## Ionisation energy, minimum direct gap and electron affinity across films that contain oxygen

The table below holds calculated values of ionisation energy, minimum direct gap and electron affinity for 14 films that contain oxygen. All of them come from LDA runs in SIESTA. We take the crystal structures from an earlier relaxation with PBEsol.

```
crystal        crystal structure                    film  ionisation energy (eV)  minimum direct gap (eV)  electron affinity (eV)
InCu3O2(0001)               R-3m                  13.0 Å                     4.6                    0.320                     4.2
ZrO2(100)               P4_2/nmc                   9.0 Å                     5.4                    3.006                     2.4
ZrHfO4(010)               P2_1/m                   7.1 Å                     6.0                    3.470                     2.6
Zr3S2O4(100)                   –   8 Å, S at the surface                     6.5                    1.667                     5.3
YAlO3(100)                  Pnma                  10.7 Å                     6.6                    3.557                     3.0
Zr3Se2O4(100)                  –  8 Å, Se at the surface                     6.6                    1.888                     4.8
Al2O3(11-20)                 R3m                   6.0 Å                     7.1                    4.039                     3.1
HfSnO4(010)                 Cmmm                  10.2 Å                     7.2                    1.185                     6.1
YNbO4(001)                  P2/c                  10.5 Å                     7.4                    3.556                     3.9
NbAlO4(010)                 Pnc2                  11.5 Å                     7.4                    2.942                     4.6
SnO2(001)                   Pbcn                  10.5 Å                     7.5                    0.466                     7.0
HfTiO4(010)                   Pc                  14.8 Å                     7.5                    2.910                     4.6
TiGeO4(010)                 Cmmm                   6.4 Å                     8.0                    1.686                     6.3
WO3(100)                  P4/ncc                  10.5 Å                     8.7                    1.372                     7.3
```

The minimum direct gap ranges from 0.320 eV for InCu3O2(0001) to 4.039 eV for Al2O3(11-20). The table shows a tendency for the minimum direct gap to decrease as the electron affinity increases. Compare TiGeO4(010) with InCu3O2(0001): TiGeO4(010) has the larger electron affinity (6.3 eV versus 4.2 eV) but the larger minimum direct gap (1.686 eV versus 0.320 eV). Averaged over the 3 crystals that contain aluminium, the minimum direct gap is 3.513 eV. The remaining crystals average 1.957 eV.